# Density of states near the Fermi level, formation energy and mean nearest-neighbour distance of crystals of space group I-4m2

Below are the density of states near the Fermi level, formation energy and mean nearest-neighbour distance of 9 crystals of space group I-4m2. They were calculated with Quantum ESPRESSO, using PBEsol. The mean atomic mass was not a result of the calculations. It followed directly from the formula.

| crystal | mean atomic mass (u) | DOS within 0.2 eV of the Fermi level (states/eV per atom) | formation energy (eV/atom) | mean nearest-neighbour distance (Å) |
|---|---|---|---|---|
| Si3GeC2 | 30.15 | 0.2 | 0.148 | 1.986 |
| Au4NCl | 139.56 | 0.2 | 0.583 | 2.195 |
| SrZnCuGe2 | 72.36 | 0.2 | -0.414 | 2.651 |
| BaSrSi4 | 56.22 | 0.3 | -0.412 | 2.630 |
| ScCu2IN2 | 54.49 | 0.3 | -0.402 | 2.148 |
| Ag2PdPbO4 | 74.17 | 0.4 | -0.363 | 2.186 |
| HfVO4 | 48.90 | 0.6 | -2.933 | 1.946 |
| TiSiC | 29.32 | 0.6 | -0.046 | 1.936 |
| TiSeSN2 | 37.38 | 0.6 | -0.075 | 2.068 |

Comparing formation energy with density of states near the Fermi level for these crystals gave no clear tendency in either direction. The calculated formation energy was highest for Au4NCl (0.583 eV/atom) and lowest for HfVO4 (-2.933 eV/atom).